Here you find 7 point defects in crystals that contain copper, each with its density of states near the Fermi level, change in volume per atom and distance to the site's neighbours. These numbers come from r2SCAN+rVV10 calculations run in VASP.

```
crystal    crystal structure                                             defect  DOS within 0.4 eV of the Fermi level (states/eV per atom)  change in volume (%)  mean distance to neighbours (Å)
Cu2As                 P4/nmm                                              25% P                                                        0.3                 -2.13                            2.515
CuO              zinc blende                                              25% N                                                        0.7                 -1.52                            1.832
CuAuSn2                   R3                         Ga-doped, cell of 24 atoms                                                        0.3                  0.22                            2.776
CuSn3O4                 P4mm                                           8.33% Al                                                        0.1                  0.54                            1.831
Al5CuW2               P4/mmm                         In-doped, cell of 32 atoms                                                        0.1                  1.46                            2.799
Na2TiCuS4              P-6m2                                             25% Cl                                                        0.3                  2.18                            2.366
Zn4Ni3Cu              I4/mmm  16.7% Ag, +1.6% biaxial strain in the (001) plane                                                        0.4                  3.46                            2.636
```

For these crystals, the change in volume per atom and the distance to the site's neighbours appear to be unrelated. Looking at the distance to the site's neighbours column, the values range from 1.831 Å for CuSn3O4 with 8.33% Al up to 2.799 Å for In-doped Al5CuW2.